Calculated density and mean nearest-neighbour distance for crystals of space group Fddd

We calculated the density and mean nearest-neighbour distance of 10 crystals of space group Fddd with PET-MAD-S 1.6 in UPET, and the table collects the results.

| crystal | density (g/cm³) | mean nearest-neighbour distance (Å) |
|---|---|---|
| Rb2Pd3Te4 | 5.7 | 2.9177 |
| NbSn2 | 8.1 | 2.8855 |
| Rb2Pd3Se4 | 5.4 | 2.7411 |
| ZrSi2 | 4.9 | 2.6531 |
| K2Au2GeSe4 | 5.6 | 2.6350 |
| RbRu2Ge2 | 6.6 | 2.5999 |
| K2TaAgS4 | 3.7 | 2.5846 |
| NbSi2 | 5.7 | 2.5566 |
| LaHO | 5.0 | 2.3968 |
| ThRu2B2 | 10.3 | 2.2353 |

The density does not follow the mean nearest-neighbour distance in any clear way here. Of all entries, ThRu2B2 has the highest density (10.3 g/cm³) and K2TaAgS4 has the lowest (3.7 g/cm³).